We calculated the minimum direct gaps of 19 crystals of two elements with G0W0@PBE, using ABINIT 10.8.3. The results are summarized in the table. These calculations start from structures that had already been relaxed with PBEsol. The column for mean atomic mass needs no calculation, since the formula determines it.

| crystal | minimum direct gap (eV) | mean atomic mass (u) |
|---|---|---|
| SiO2 (rutile) | 7.862 | 20.0 |
| SrCl2 (fluorite) | 8.082 | 52.8 |
| MgSe (rock salt) | 3.692 | 51.6 |
| HgTe (P3_221) | 0.918 | 164.1 |
| AlN (rock salt) | 7.045 | 20.5 |
| TlI (CsCl type) | 2.718 | 165.6 |
| MgO (P6_3/mmc) | 5.642 | 20.2 |
| Sc2O3 (P-3m1) | 5.674 | 27.6 |
| LiBr (CsCl type) | 5.517 | 43.4 |
| RbCl (CsCl type) | 7.920 | 60.5 |
| LiI (zinc blende) | 6.384 | 66.9 |
| LiI (CsCl type) | 3.429 | 66.9 |
| BaCl2 (fluorite) | 8.016 | 69.4 |
| CaTe (rock salt) | 3.953 | 83.8 |
| Li3N (P6/mmm) | 1.972 | 8.7 |
| ZnSe (zinc blende) | 2.109 | 72.2 |
| BP (zinc blende) | 4.258 | 20.9 |
| YN (rock salt) | 1.061 | 51.5 |
| KBr (CsCl type) | 6.716 | 59.5 |

The minimum direct gap is largest for SrCl2 and smallest for HgTe, with values of 8.082 eV and 0.918 eV. The minimum direct gap does not follow the mean atomic mass in any clear way across this set. Taking only the 3 crystals that contain chlorine, the minimum direct gap averages 8.006 eV. The remaining crystals average 4.309 eV.